## Maximum atomic spin moment and maximum gap near the Fermi level of point defects in crystals that contain oxygen

Table 1 lists the maximum atomic spin moment and maximum gap near the Fermi level of 6 point defects in crystals that contain oxygen. I calculated all values with r2SCAN in the unnamed plane-wave code. I took the crystal structures from earlier relaxations performed with r2SCAN+rVV10.

\begin{tabular}{lrrrr}
\hline
crystal & crystal structure & defect & max. spin moment of an atom (μB) & max. gap near the Fermi level (eV) \\
\hline
CuSiO3 & Pmma & Fe-doped, cell of 30 atoms & 3.8 & 0.73 \\
HgO & P3\_221 & Co-doped, cell of 24 atoms & 2.5 & 0.37 \\
NiIClO8 & R3 & N-doped, cell of 33 atoms & 1.7 & 1.21 \\
CrO3 & Ama2 & O vacancy (site 1 of 3), cell of 31 atoms & 0.9 & 1.10 \\
MoO3 & P2\_1/m & N-doped, cell of 32 atoms & 0.6 & 1.47 \\
MgO & rock salt & Mg vacancy, cell of 53 atoms & 0.2 & 5.67 \\
\hline
\end{tabular}

I find the largest maximum atomic spin moment for Fe-doped CuSiO3 (3.8 μB) and the smallest maximum atomic spin moment for the Mg vacancy in MgO (0.2 μB). The maximum atomic spin moment and the maximum gap near the Fermi level broadly run against each other in this table. A larger maximum atomic spin moment usually comes with a smaller maximum gap near the Fermi level. An exception is Fe-doped CuSiO3: its maximum atomic spin moment of 3.8 μB is larger than that of Co-doped HgO (2.5 μB), but its maximum gap near the Fermi level is larger, 0.73 eV compared with 0.37 eV.